Table of minimum direct gap and electron affinity for sheets that contain sulfur

I calculated the minimum direct gap and electron affinity of 10 sheets that contain sulfur with LDA, using Quantum ESPRESSO 7.5, and put the results in the table below. The structures were relaxed beforehand with PBE+D3(BJ), not with the method used for these values.

| crystal | form | minimum direct gap (eV) | electron affinity (eV) |
|---|---|---|---|
| HfTiS4 | 3 layers | 0.20 | 6.0 |
| SnS2 | parallel, S over Sn | 1.38 | 5.7 |
| InS | turned 180°, S over S | 1.38 | 5.1 |
| In4Te2SeS | 2 layers | 0.87 | 4.8 |
| Mo2SeS3 | 2 layers | 1.45 | 4.7 |
| Sb2S2O | single layer | 0.29 | 4.5 |
| WMoS4 | single layer | 1.79 | 4.3 |
| Sb2S2IBr | single layer | 1.69 | 4.2 |
| WS2 | turned 180°, S over a hollow | 1.89 | 4.1 |
| MgAl2S4 | 2 layers | 2.02 | 3.6 |

Of all the entries, HfTiS4 comes out with the largest electron affinity (6.0 eV), while the smallest electron affinity belongs to MgAl2S4 (3.6 eV). As a rough trend, the entries with a larger minimum direct gap have a smaller electron affinity. I'd point to SnS2 and Sb2S2O as one exception. The minimum direct gap is 1.38 eV for SnS2 and 0.29 eV for Sb2S2O, while the electron affinity is 5.7 eV for SnS2 and 4.5 eV for Sb2S2O, so the electron affinity of SnS2 is larger despite its larger minimum direct gap.